Volume per atom, density, band gap and effective electron mass of selected crystals that contain oxygen

We report the volume per atom, density, band gap and effective electron mass of 8 crystals that contain oxygen. All values were obtained from PBE calculations performed with VASP. With PBE, calculated volumes generally exceed measured ones by a small margin, and the densities are accordingly somewhat low.

| crystal | structure | volume per atom (Å³) | density (g/cm³) | band gap (eV) | electron mass (mₑ) |
|---|---|---|---|---|---|
| Mg2Zn2SiSnO8 | Imm2 | 10.908 | 4.9 | 1.769 | 0.3 |
| ZnAl4CdO8 | F-43m | 10.348 | 4.7 | 3.109 | 0.3 |
| ScZn2Al3O8 | Cm | 10.574 | 4.3 | 2.800 | 0.4 |
| NaAlSi2O6 | C2/c | 10.436 | 3.2 | 5.235 | 0.4 |
| MgMnRh4O8 | F-43m | 11.542 | 6.4 | 0.779 | 0.6 |
| Zr2HfGe2O10 | R-3m | 10.462 | 7.0 | 1.710 | 0.7 |
| LaLuCu2O4 | C2/m | 16.440 | 6.4 | 2.497 | 0.7 |
| HfMoO5 | Pmn2_1 | 14.499 | 5.8 | 0.759 | 1.1 |

A higher density is, for the most part, accompanied by a smaller band gap. A counterexample is given by Zr2HfGe2O10 and HfMoO5. With a density of 7.0 g/cm³, Zr2HfGe2O10 exceeds HfMoO5 (5.8 g/cm³) in this respect, but its band gap, 1.710 eV, is larger than the 0.759 eV found for HfMoO5.